Calculated band gaps of crystals of two elements

We calculate the band gaps of 8 crystals of two elements. We use PBE and run the calculations in PySCF 2.15.1. The table below shows the results. We take the structures as relaxed with r2SCAN. Mean atomic mass is a property of the formula. It is not an output of the calculations.

| crystal | mean atomic mass (u) | band gap (eV) |
|---|---|---|
| CsAu (CsCl type) | 165 | 0.9 |
| Ta3Ge5 (P4/mmm) | 113 | 0.0 |
| GeTe (rock salt) | 100 | 0.3 |
| Rb2Se (antifluorite) | 83 | 1.8 |
| SiSn (P3m1) | 73 | 0.0 |
| Si3Ge5 (Pm) | 56 | 0.3 |
| Si3Sn (P3m1) | 51 | 0.0 |
| Li2Te (antifluorite) | 47 | 2.9 |

Compare the band gap with the mean atomic mass. No clear trend links them in this set. The mean band gap is 0.1 eV for the 3 crystals that contain silicon and 1.2 eV for all others.